For 6 crystals of space group Pmm2, the lattice parameter b, phonon-limited hole mobility at 300 K and lattice parameter a were calculated with r2SCAN in VASP 6.6.1. The values are collected in the following table. For the mobility, the bands were fitted to HSE06 in VASP, and the electron–phonon couplings come from a GGA in Quantum ESPRESSO. Unlike the other columns, the mean atomic mass is obtained from the formula rather than from the calculations.

| crystal | mean atomic mass (u) | b (Å) | hole mobility at 300 K (cm²/(V s)) | a (Å) |
|---|---|---|---|---|
| AlGaSbAs | 73.3 | 4.1886 | 664 | 4.183 |
| ZnCdSeS | 72.2 | 4.0803 | 62 | 4.030 |
| MgCdSeS | 61.9 | 4.1937 | 31 | 4.173 |
| GaInAsP | 72.6 | 4.0885 | 402 | 4.062 |
| ZnCdTeSe | 96.1 | 4.3449 | 129 | 4.289 |
| BeCdSeS | 58.1 | 3.8559 | 62 | 3.776 |

For most pairs of crystals, the one with the higher phonon-limited hole mobility at 300 K also has the higher mean atomic mass. The comparison of AlGaSbAs with ZnCdTeSe departs from the trend: the phonon-limited hole mobility at 300 K is 664 cm²/(V s) for AlGaSbAs and 129 cm²/(V s) for ZnCdTeSe, but the mean atomic mass is 73.3 u and 96.1 u, so AlGaSbAs has the lower value.